Computed minimum optical phonon frequency and volume per atom across crystals that contain osmium

Below are the minimum optical phonon frequency and volume per atom for 14 crystals that contain osmium, calculated with PBEsol as implemented in GPAW 26.7.0.

| crystal | min. optical phonon at Γ (cm⁻¹) | volume per atom (Å³) |
|---|---|---|
| LaYMgOs (F-43m) | 69 | 22.878 |
| OsTeSe (Pmn2_1) | 99 | 20.357 |
| LuYAuOs (F-43m) | 85 | 19.912 |
| LuYCuOs (F-43m) | 104 | 18.781 |
| OsPb (P2_13) | 39 | 18.592 |
| OsAs2 (Pnnm) | 130 | 16.817 |
| TaAlOs2 (Heusler) | 163 | 14.673 |
| NbAlOs2 (Heusler) | 190 | 14.640 |
| AlOs2Mo (Heusler) | 178 | 14.136 |
| Al3GaOs2 (C2) | 117 | 13.900 |
| VAlOs2 (Heusler) | 195 | 13.373 |
| OsSi (P2_13) | 119 | 13.334 |
| Ni2OsSi (Heusler) | 167 | 11.691 |
| OsB2 (P6_3/mmc) | 133 | 8.926 |

The volume per atom and the minimum optical phonon frequency broadly run against each other here: where the first is larger, the second is usually lower. One pair that goes against the trend is NbAlOs2 and OsSi. The volume per atom is 14.640 Å³ for NbAlOs2 and 13.334 Å³ for OsSi, while the minimum optical phonon frequency is 190 cm⁻¹ and 119 cm⁻¹, so the minimum optical phonon frequency of NbAlOs2 is higher despite its larger volume per atom.